Listed here are the volume per atom, density and formation energy of 9 crystals that contain silicon. Each value was computed with SG4 in VASP 6.6.1.

| crystal | structure | volume per atom (Å³) | density (g/cm³) | formation energy (eV/atom) |
|---|---|---|---|---|
| CuAgSi4Sb6 | Cm | 26.870 | 5.224 | 0.228 |
| BaSi2 | CdI2 type | 24.120 | 4.440 | −0.454 |
| MgGa2SiAs4 | Ama2 | 23.020 | 4.432 | −0.198 |
| MgGa2SiAs4 | Aem2 | 22.929 | 4.449 | −0.217 |
| CuAgSi4As6 | Cm | 21.109 | 4.807 | 0.028 |
| CuAgSi4P6 | Cm | 18.224 | 3.566 | −0.154 |
| ZrHf3Si3Ge | Pm | 17.042 | 9.544 | −0.945 |
| ZrTa3Si3Ge | Pm | 15.794 | 10.395 | −0.576 |
| ZrTi3Si3Ge | Pm | 15.512 | 5.242 | −0.888 |

Of these crystals, CuAgSi4Sb6 has the largest volume per atom, at 26.870 Å³. ZrTi3Si3Ge has the smallest volume per atom, at 15.512 Å³. Where the formation energy is higher, the volume per atom is mostly larger as well. One exception is CuAgSi4As6 against BaSi2. CuAgSi4As6 has the higher formation energy (0.028 eV/atom against −0.454 eV/atom), but its volume per atom is smaller: 21.109 Å³ against 24.120 Å³. The volume per atom grows at every step along CuAgSi4P6 18.224 Å³, CuAgSi4As6 21.109 Å³, CuAgSi4Sb6 26.870 Å³, where one element moves down its group. The mean volume per atom is 16.116 Å³ for the 3 crystals that contain germanium and 22.712 Å³ for the rest.